Here we compare 10 crystals of space group I-4m2. We calculate their mean nearest-neighbour distance, formation energy and density with PBE, using CP2K. Unlike the other columns, the mean atomic mass is not a calculated result but follows from the formula. With PBE, volumes usually come out slightly too large. This lowers the densities slightly.

```json
[
  {"crystal": "ScGaGeS4", "mean nearest-neighbour distance (Å)": 2.527, "mean atomic mass (u)": 45.08, "formation energy (eV/atom)": -0.824, "density (g/cm³)": 3.74},
  {"crystal": "LaYV2O8", "mean nearest-neighbour distance (Å)": 1.840, "mean atomic mass (u)": 38.14, "formation energy (eV/atom)": -3.009, "density (g/cm³)": 4.34},
  {"crystal": "In3AsP2", "mean nearest-neighbour distance (Å)": 2.610, "mean atomic mass (u)": 80.22, "formation energy (eV/atom)": -0.248, "density (g/cm³)": 4.81},
  {"crystal": "GaIn2Sb3", "mean nearest-neighbour distance (Å)": 2.806, "mean atomic mass (u)": 110.77, "formation energy (eV/atom)": -0.140, "density (g/cm³)": 5.30},
  {"crystal": "YTi2TaO8", "mean nearest-neighbour distance (Å)": 1.875, "mean atomic mass (u)": 41.13, "formation energy (eV/atom)": -3.036, "density (g/cm³)": 5.41},
  {"crystal": "In2SnTe2S2", "mean nearest-neighbour distance (Å)": 2.721, "mean atomic mass (u)": 95.38, "formation energy (eV/atom)": -0.275, "density (g/cm³)": 5.51},
  {"crystal": "NbAl2Co", "mean nearest-neighbour distance (Å)": 2.712, "mean atomic mass (u)": 51.45, "formation energy (eV/atom)": -0.216, "density (g/cm³)": 5.89},
  {"crystal": "SnBi2Te4", "mean nearest-neighbour distance (Å)": 3.164, "mean atomic mass (u)": 149.58, "formation energy (eV/atom)": -0.108, "density (g/cm³)": 6.77},
  {"crystal": "GaPb", "mean nearest-neighbour distance (Å)": 2.986, "mean atomic mass (u)": 138.46, "formation energy (eV/atom)": 0.166, "density (g/cm³)": 8.56},
  {"crystal": "W4BSe", "mean nearest-neighbour distance (Å)": 2.311, "mean atomic mass (u)": 137.52, "formation energy (eV/atom)": 0.840, "density (g/cm³)": 14.93}
]
```

Where the formation energy is higher, the density tends to be higher too. Compare ScGaGeS4 and YTi2TaO8. The formation energy of ScGaGeS4 is higher, -0.824 eV/atom against -3.036 eV/atom, but its density is lower: 3.74 g/cm³ against 5.41 g/cm³. Compare also GaIn2Sb3 and In2SnTe2S2: the formation energy is -0.140 eV/atom for GaIn2Sb3 and -0.275 eV/atom for In2SnTe2S2, so GaIn2Sb3 has the higher formation energy. The density, however, is lower for GaIn2Sb3 (5.30 g/cm³) than for In2SnTe2S2 (5.51 g/cm³). The density ranges from 3.74 g/cm³ for ScGaGeS4 to 14.93 g/cm³ for W4BSe.